Here are the change in volume per atom and distance to the site's neighbours of 10 bismuth-doped crystals, as obtained from PBEsol calculations with VASP 6.6.1.

| crystal | crystal structure | defect | change in volume (%) | mean distance to neighbours (Å) |
|---|---|---|---|---|
| SiO2 | P4_2/mnm | Bi-doped, cell of 24 atoms | 11.175 | 2.1026 |
| VCr2O6 | P4_2/mnm | Bi-doped, cell of 36 atoms | 3.875 | 2.1136 |
| GeSnO4 | I-4m2 | Bi-doped, cell of 30 atoms | 3.059 | 2.1595 |
| Ti3NbO8 | Pmm2 | Bi-doped, cell of 24 atoms | 2.506 | 2.2461 |
| Rb2PtCl4 | P4/mmm | Bi-doped, cell of 28 atoms | 2.135 | 2.7048 |
| MgSc2Se4 | I4_1/amd | Bi-doped, cell of 28 atoms | 2.507 | 2.7530 |
| Hg4SeS3 | P-43m | Bi-doped, cell of 32 atoms | 2.349 | 2.7799 |
| La3Si2 | P4/mbm | Bi-doped, cell of 30 atoms | 1.959 | 2.8019 |
| Pb3TeSe2 | P-3m1 | Bi-doped, −1.5% biaxial strain in the (0001) plane, cell of 24 atoms | −0.062 | 3.1561 |
| Na3Sb | Cmcm | Bi-doped, −1.2% biaxial strain in the (11-20) plane, cell of 32 atoms | 0.328 | 3.2929 |

There is a tendency for the change in volume per atom to be smaller where the distance to the site's neighbours is larger. An exception to this is Bi-doped MgSc2Se4 compared with Bi-doped Ti3NbO8. Its distance to the site's neighbours is larger (2.7530 Å against 2.2461 Å), and still its change in volume per atom (2.507 %) is larger than that of Bi-doped Ti3NbO8 (2.506 %). The 4 crystals that contain oxygen have a mean distance to the site's neighbours of 2.1555 Å, against 2.9148 Å for the rest. Bi-doped Na3Sb has the largest distance to the site's neighbours in the table at 3.2929 Å, and Bi-doped SiO2 the smallest distance to the site's neighbours at 2.1026 Å.